The table lists the shear modulus, effective electron mass, effective hole mass and maximum zone-centre phonon frequency without LO shift of 6 crystals of four elements, calculated with HSE06 in VASP.

```
crystal	structure	shear modulus (GPa)	electron mass (mₑ)	hole mass (mₑ)	max. phonon at Γ, no LO shift (cm⁻¹)
MgZrAlIr	F-43m	70.80	1.1	0.56	340.8
MgZrTlIr	F-43m	40.16	0.9	0.47	284.4
Mg2AlAgSe4	I-42m	18.35	0.2	1.51	359.3
MgZrInIr	F-43m	58.61	0.9	0.52	297.7
SrMg2AsP	P3m1	41.36	0.4	0.31	301.2
CaMg2AsP	P3m1	42.08	0.4	0.32	310.2
```

A larger effective electron mass tends to go with a higher shear modulus. Not all crystals follow this. MgZrTlIr has a larger effective electron mass than CaMg2AsP (0.9 mₑ against 0.4 mₑ) but a lower shear modulus (40.16 GPa against 42.08 GPa). The shear modulus ranges from 18.35 GPa for Mg2AlAgSe4 to 70.80 GPa for MgZrAlIr.